The table lists the lattice parameter b, lattice parameter a, formation energy and density of 9 crystals of space group Cmme that contain oxygen, calculated with r2SCAN in the unnamed plane-wave code.

| crystal | b (Å) | a (Å) | formation energy (eV/atom) | density (g/cm³) |
|---|---|---|---|---|
| InAu3O2 | 7.55 | 6.1616 | −0.130 | 10.77 |
| AgAuO | 7.64 | 6.4884 | −0.122 | 10.04 |
| InAuO | 8.40 | 6.1534 | −0.346 | 8.92 |
| NaAuO | 7.52 | 6.9656 | −0.829 | 7.07 |
| InAg3O2 | 8.02 | 6.1843 | −0.244 | 7.04 |
| CuAgO | 7.57 | 5.9906 | −0.356 | 6.88 |
| InCu3O2 | 6.38 | 5.8816 | −0.483 | 6.18 |
| InCuO | 8.28 | 5.8640 | −0.541 | 6.05 |
| Li3InO2 | 6.04 | 5.7055 | −1.318 | 3.31 |

The formation energy ranges from −1.318 eV/atom for Li3InO2 to −0.122 eV/atom for AgAuO. As a rule, the formation energy is higher for the crystals whose density is higher.

One exception is NaAuO against CuAgO: NaAuO has the higher density (7.07 g/cm³ against 6.88 g/cm³), yet its formation energy is lower (−0.829 eV/atom against −0.356 eV/atom). For the 3 crystals that contain silver, the mean formation energy is −0.241 eV/atom, compared with −0.608 eV/atom for the others. The density of NaAuO, 7.07 g/cm³, is close to that of InAg3O2, 7.04 g/cm³. Their formation energies differ clearly: −0.829 eV/atom against −0.244 eV/atom. Series with one element exchanged down a group: InCu3O2 −0.483 eV/atom, InAg3O2 −0.244 eV/atom, InAu3O2 −0.130 eV/atom. The formation energy rises at each step.